### Density, minimum direct gap and formation energy of crystals of space group P3m1

This table lists the density, minimum direct gap and formation energy of 17 crystals of space group P3m1, which I calculated with HSE06 in VASP.

```json
[
  {"crystal": "AlAgO2", "density (g/cm³)": 6.471, "minimum direct gap (eV)": 3.4, "formation energy (eV/atom)": -2.00},
  {"crystal": "MgHg2Te3", "density (g/cm³)": 6.425, "minimum direct gap (eV)": 0.6, "formation energy (eV/atom)": -0.52},
  {"crystal": "MgBeHg2Te4", "density (g/cm³)": 6.192, "minimum direct gap (eV)": 1.0, "formation energy (eV/atom)": -0.44},
  {"crystal": "Cd5HgSe2S4", "density (g/cm³)": 5.413, "minimum direct gap (eV)": 1.3, "formation energy (eV/atom)": -0.66},
  {"crystal": "ZnSnPbSe3", "density (g/cm³)": 5.292, "minimum direct gap (eV)": 1.7, "formation energy (eV/atom)": -0.48},
  {"crystal": "Ga6SbAs4P", "density (g/cm³)": 5.157, "minimum direct gap (eV)": 0.4, "formation energy (eV/atom)": -0.40},
  {"crystal": "Zn5HgSe2S4", "density (g/cm³)": 5.121, "minimum direct gap (eV)": 1.9, "formation energy (eV/atom)": -0.78},
  {"crystal": "MgZnPbSe3", "density (g/cm³)": 5.114, "minimum direct gap (eV)": 2.1, "formation energy (eV/atom)": -0.84},
  {"crystal": "MgCd2Te3", "density (g/cm³)": 5.030, "minimum direct gap (eV)": 1.9, "formation energy (eV/atom)": -0.73},
  {"crystal": "MgHgS2", "density (g/cm³)": 4.930, "minimum direct gap (eV)": 1.8, "formation energy (eV/atom)": -0.87},
  {"crystal": "Al3Ga2InSb6", "density (g/cm³)": 4.902, "minimum direct gap (eV)": 0.6, "formation energy (eV/atom)": -0.24},
  {"crystal": "CdS", "density (g/cm³)": 4.696, "minimum direct gap (eV)": 2.1, "formation energy (eV/atom)": -0.75},
  {"crystal": "Al5InN6", "density (g/cm³)": 4.138, "minimum direct gap (eV)": 2.7, "formation energy (eV/atom)": -1.22},
  {"crystal": "BaMg2AsP", "density (g/cm³)": 3.746, "minimum direct gap (eV)": 2.4, "formation energy (eV/atom)": -1.08},
  {"crystal": "ScBN2", "density (g/cm³)": 3.429, "minimum direct gap (eV)": 3.4, "formation energy (eV/atom)": -0.76},
  {"crystal": "AlSiCN", "density (g/cm³)": 3.258, "minimum direct gap (eV)": 5.4, "formation energy (eV/atom)": -0.90},
  {"crystal": "MgS", "density (g/cm³)": 2.069, "minimum direct gap (eV)": 4.5, "formation energy (eV/atom)": -1.55}
]
```

On the whole, a higher formation energy goes with a smaller minimum direct gap in this table. This does not hold for CdS and MgHgS2: CdS has the higher formation energy of the two, -0.75 eV/atom against -0.87 eV/atom, and still the larger minimum direct gap, 2.1 eV against 1.8 eV. For the 3 crystals that contain nitrogen, the minimum direct gap averages 3.8 eV, against 1.8 eV for the remaining ones.